## Crystals that contain aluminium: minimum direct gap, density and volume per atom

For 11 crystals that contain aluminium I ran MS2 calculations in VASP. The table gives the resulting minimum direct gap, density and volume per atom. The mean atomic mass column comes straight from the formula.

```
crystal,minimum direct gap (eV),mean atomic mass (u),density (g/cm³),volume per atom (Å³)
NbAlPb2O6 (Pmm2),1.83,63.03,8.508,12.30
LuYAl2O6 (R32),5.69,41.38,6.926,9.92
LaAlO3 (cubic perovskite),3.83,42.78,6.609,10.75
AlGa2Sb2As (Imm2),0.54,80.81,5.059,26.52
GaAlSb2 (P-4m2),0.81,85.06,4.883,28.92
Al5AgSe8 (F-43m),1.07,62.47,4.805,21.59
AlGaSbP (Pmm2),0.61,62.36,4.259,24.31
Sc2AlN3 (Immm),1.97,26.49,4.198,10.48
ScAlN2 (Pmmn),1.20,24.99,4.187,9.91
AlB2N3 (I-4m2),4.02,15.10,3.462,7.24
AlP (zinc blende),4.06,28.98,2.356,20.43
```

The minimum direct gap is largest for LuYAl2O6, with 5.69 eV, and smallest for AlGa2Sb2As, with 0.54 eV. Where the minimum direct gap is larger, the volume per atom is mostly smaller. Compare AlP and ScAlN2. The minimum direct gap of AlP is larger (4.06 eV against 1.20 eV), but its volume per atom, 20.43 Å³, is larger than that of ScAlN2, 9.91 Å³. I cannot tell from these calculations whether every crystal here can be made. Some of them exist only on paper.